### Calculated defect formation energy and maximum gap near the Fermi level for point defects in crystals that contain indium

The table below lists 7 point defects in crystals that contain indium. For each crystal it gives the defect formation energy and maximum gap near the Fermi level. All values were calculated with PBE in VASP 6.6.1.

| crystal | crystal structure | defect | defect formation energy (eV) | max. gap near the Fermi level (eV) |
|---|---|---|---|---|
| Al3InN4 | Pm | Al-on-In antisite, cell of 32 atoms | −3.41 | 2.3 |
| Ba4In2Te2S5 | P4/mbm | S-on-Te antisite, cell of 26 atoms | −0.28 | 2.1 |
| Y2Al2GaInN6 | P1 | In-on-Y antisite (site 1 of 2), cell of 36 atoms | 3.10 | 1.9 |
| Sc3In2N5 | C2/m | O interstitial, cell of 31 atoms | 0.80 | 1.5 |
| GaInCdSe4 | I-4 | Li interstitial, cell of 36 atoms | −0.97 | 1.1 |
| InAlN2 | Pmn2_1 | In interstitial, cell of 33 atoms | 7.54 | 0.8 |
| AlGa3In2N6 | P3m1 | Al-on-In antisite (site 1 of 2), cell of 36 atoms | −3.46 | 0.7 |

The defect formation energy and the maximum gap near the Fermi level do not follow each other in any clear way. Knowing one does not tell you the other in this table. The Al-on-In antisite in Al3InN4 and the Al-on-In antisite in AlGa3In2N6 make an instructive pair. The defect formation energy is −3.41 eV for the Al-on-In antisite in Al3InN4 and −3.46 eV for the Al-on-In antisite in AlGa3In2N6. The maximum gap near the Fermi level, however, is 2.3 eV for the Al-on-In antisite in Al3InN4 and 0.7 eV for the Al-on-In antisite in AlGa3In2N6. All defects here are neutral. Their energies assume that atoms are exchanged with the pure elements.